This brief covers 7 crystals of space group P-6m2. The minimum direct gaps in the table come from my PBE0 calculations in PySCF. All calculations start from structures relaxed with PBE+D3(BJ). The mean atomic mass needs no calculation. It is fixed by the formula.

| crystal | minimum direct gap (eV) | mean atomic mass (u) |
|---|---|---|
| WMoSe4 | 2.6 | 99.3 |
| YPbPI2 | 2.0 | 116.2 |
| WMoS4 | 2.9 | 68.0 |
| GaS | 3.2 | 50.9 |
| AlB3N4 | 4.4 | 14.4 |
| MoSeS | 2.0 | 69.0 |
| AlBN2 | 4.3 | 16.5 |

The crystals that contain molybdenum, 3 in number, average 2.5 eV in minimum direct gap, while the rest average 3.5 eV. Where the mean atomic mass is higher, the minimum direct gap is usually smaller. WMoSe4 and MoSeS do not fit the tendency. With 99.3 u against 69.0 u, WMoSe4 has the higher mean atomic mass, while its minimum direct gap of 2.6 eV is larger than the 2.0 eV of MoSeS.